Calculated minimum direct gaps of crystals that contain oxygen

Using LDA+U in SIESTA, we calculated the minimum direct gaps of 10 crystals that contain oxygen, and the results are collected in the table below. The crystal structures had already been relaxed with PBE before these calculations were made. The figure for mean atomic mass is no product of the calculations: the formula fixes it.

```
crystal           mean atomic mass (u)  minimum direct gap (eV)
HfO2 (Pca2_1)                     70.2                     4.36
BiAsO4 (Cmcm)                     58.0                     2.08
TaAsO4 (Cmcm)                     53.3                     1.71
SnO2 (Pbcn)                       50.2                     0.66
Sr2HfTiO6 (Amm2)                  49.8                     3.34
ZrO2 (Pca2_1)                     41.1                     3.79
MgZn7O8 (P3m1)                    38.1                     0.98
Na2TiWO6 (R3)                     37.4                     2.23
ZrTi3O8 (P1)                      30.2                     2.93
TiO2 (Pbcn)                       26.6                     2.89
```

Of all the crystals here, HfO2 has the largest minimum direct gap, at 4.36 eV, and SnO2 the smallest minimum direct gap, at 0.66 eV. There is no obvious pattern linking the minimum direct gap to the mean atomic mass in this set.